**Calculated volume per atom and minimum direct gap for crystals of three elements**

For 14 crystals of three elements, I give the volume per atom and minimum direct gap below. These are calculated values, obtained with PBE+D3 as implemented in CP2K. I took the mean atomic mass from the formula, not from the calculations.

```
crystal   structure  volume per atom (Å³)  minimum direct gap (eV)  mean atomic mass (u)
GaInO2          R3m                 15.49                      0.3                  54.1
BaCu2Se2     I4/mmm                 21.13                      0.4                  84.5
RbCuTe       P4/nmm                 29.35                      0.5                  92.2
BaCa2Sb2     Cmc2_1                 36.39                      0.6                  92.2
Sn2PbC3        P3m1                 17.08                      0.8                  80.1
ZnSiN2          R3m                 10.65                      0.8                  30.4
CdPbS2         R-3m                 23.37                      1.1                  95.9
K5AgSe3       P-62m                 35.62                      1.1                  60.0
CdSnO2       P4/nmm                 16.94                      1.4                  65.8
SiSnS4           P2                 24.76                      1.5                  45.8
ZnSnO2         P4mm                 17.05                      1.8                  54.0
Ca2OF2         Cmmm                 14.79                      3.3                  26.8
ZnAl2S4         I-4                 20.50                      3.3                  35.4
BAsO4           I-4                 11.61                      4.8                  25.0
```

The minimum direct gap is largest for BAsO4 and smallest for GaInO2, at 4.8 eV and 0.3 eV respectively. The minimum direct gap and the mean atomic mass tend to move in opposite directions in this table.

Compare CdPbS2 with GaInO2: CdPbS2 has the larger minimum direct gap (1.1 eV versus 0.3 eV), but a mean atomic mass (95.9 u) that is higher than that of GaInO2 (54.1 u). Mean minimum direct gap: 2.3 eV for the 5 crystals that contain oxygen, 1.1 eV for all others.